Using GPAW at the HSE06@PBE level, we calculated the minimum direct gap and ionisation energy of 13 films that contain silicon. The results are tabulated below. These calculations start from structures that had already been relaxed with PBEsol.

| crystal | crystal structure | film | minimum direct gap (eV) | ionisation energy (eV) |
|---|---|---|---|---|
| Sr2Ca2SiGe(100) | Pmn2_1 | 9.8 Å | 0.6 | 3.06 |
| Si2PbC3(11-20) | P3m1 | 9.9 Å | 1.0 | 4.53 |
| SiGe4(100) | C2/m | 17.2 Å, H-capped | 1.5 | 4.73 |
| Si3F(0001) | – | 10 Å, H-capped, F at the surface | 1.8 | 6.64 |
| Mg2Si(111) | antifluorite | 11.0 Å | 1.8 | 3.56 |
| MgSiP2(110) | I-42d | 12.2 Å | 1.9 | 5.94 |
| Si3Ge(11-20) | P3m1 | 7.7 Å, H-capped | 2.7 | 5.21 |
| SiC(10-10) | P6_3mc | 5.3 Å, H-capped | 4.2 | 5.73 |
| HfSiO4(100) | Pmn2_1 | 4.5 Å | 4.9 | 7.69 |
| SiGeO4(100) | P-42_1m | 4.3 Å | 5.0 | 10.02 |
| MgSiO3(100) | – | 10 Å, Si at the surface | 5.0 | 7.89 |
| Y2HfSiO7(010) | Cm | 9.2 Å | 5.6 | 6.98 |
| CaLi2SiO4(100) | I-42m | 12.6 Å | 5.6 | 8.21 |

The 5 crystals that contain oxygen have a mean minimum direct gap of 5.2 eV, compared with 1.9 eV for the rest. The ionisation energy and the minimum direct gap broadly move together: crystals with a higher ionisation energy mostly show a larger minimum direct gap. Compare Si3F(0001) with Si3Ge(11-20): the former has the higher ionisation energy, at 6.64 eV against 5.21 eV, but its minimum direct gap of 1.8 eV is smaller than the 2.7 eV of Si3Ge(11-20).